# Volume per atom and minimum direct gap of crystals that contain gold

Below are calculated values of volume per atom and minimum direct gap for 12 crystals that contain gold. The calculations used PBE+D3(BJ) in CP2K. The mean atomic mass is not a calculated result. It follows from the formula.

```
crystal,structure,volume per atom (Å³),mean atomic mass (u),minimum direct gap (eV)
KAuF4,I4/mcm,17.86,52.0,2.3
AuBiBr4,Cmmm,32.63,120.9,0.5
AuBiCl4,Cmmm,28.71,91.3,0.8
KNa2AuO2,I4mm,18.25,52.3,2.4
AgAuF4,I4/mcm,15.26,63.5,1.0
NaAuF4,I4/mcm,14.46,49.3,2.0
AuBr,I4_1/amd,28.00,138.4,1.7
AlAuBr2Cl2,Cm,25.78,75.8,1.3
AgAuS,Fddd,20.64,112.3,1.1
AuBiF4,Cmmm,19.46,80.3,0.4
K4AgAuBi2,C2/m,34.17,109.9,1.3
K3AuO,Pm-3m,28.34,66.1,0.5
```

Crystals with a higher mean atomic mass mostly have a larger volume per atom as well. The tendency has exceptions. Compare AuBr with K4AgAuBi2. The mean atomic mass of AuBr is higher, at 138.4 u versus 109.9 u. Its volume per atom, at 28.00 Å³ versus 34.17 Å³, is smaller all the same. Likewise, AgAuS has a higher mean atomic mass than K3AuO, at 112.3 u compared with 66.1 u. Its volume per atom of 20.64 Å³ is nevertheless smaller than the 28.34 Å³ of K3AuO. Split the table into the 4 crystals that contain fluorine and the rest. The mean volume per atom is 16.76 Å³ for the first group and 27.07 Å³ for the second. Not every crystal here is known to be makeable. Some of them exist only as calculations.